**Electron affinity, ionisation energy and minimum direct gap of films that contain tellurium**

For 14 films that contain tellurium, the electron affinity, ionisation energy and minimum direct gap were computed at the PBE level with Quantum ESPRESSO 7.5. The table gives the results. Structures used here come from earlier relaxations with PBEsol.

```
crystal            crystal structure                     film  electron affinity (eV)  ionisation energy (eV)  minimum direct gap (eV)
Mg2TeSe(11-20)                     –   9 Å, Se at the surface                   3.357                   6.062                      2.7
Pb2TeSe(11-20)                  R-3m                    8.9 Å                   3.764                   4.710                      1.0
BaTe(110)                  rock salt                   19.7 Å                   2.691                   3.939                      1.3
Cd5Te2S3(110)                      –  10 Å, Te at the surface                   3.954                   4.882                      0.9
InTe(110)                       C2/m                    8.3 Å                   4.710                   5.141                      0.8
MgTe(11-20)                        –   9 Å, Te at the surface                   3.159                   5.906                      2.7
ZnHgTeSe(11-20)                 P3m1                    8.6 Å                   4.253                   5.377                      1.1
Mg2TeS(11-20)                      –    9 Å, S at the surface                   3.285                   6.042                      2.8
ZnCd2Te2Se(11-20)               P3m1                    8.8 Å                   3.882                   5.328                      1.4
Pb5TeSe4(100)                   C2/m                   12.6 Å                   3.872                   4.556                      0.7
CdTe(110)                zinc blende                   13.8 Å                   3.907                   5.193                      1.3
CaPbTeSe(11-20)                    –   9 Å, Se at the surface                   3.066                   4.555                      1.7
Sb4Te3Se3(010)                  C2/m                    8.3 Å                   4.080                   4.761                      0.8
Pb2TeS(11-20)                   R-3m                    8.7 Å                   3.568                   4.681                      1.2
```

Of all entries, Mg2TeS(11-20) has the largest minimum direct gap, 2.8 eV, and Pb5TeSe4(100) the smallest, 0.7 eV. Crystals with a larger electron affinity mostly have a smaller minimum direct gap. ZnHgTeSe(11-20) and Pb5TeSe4(100) go against this tendency. ZnHgTeSe(11-20) has the larger electron affinity (4.253 eV against 3.872 eV), yet its minimum direct gap, 1.1 eV, is larger than that of Pb5TeSe4(100), 0.7 eV.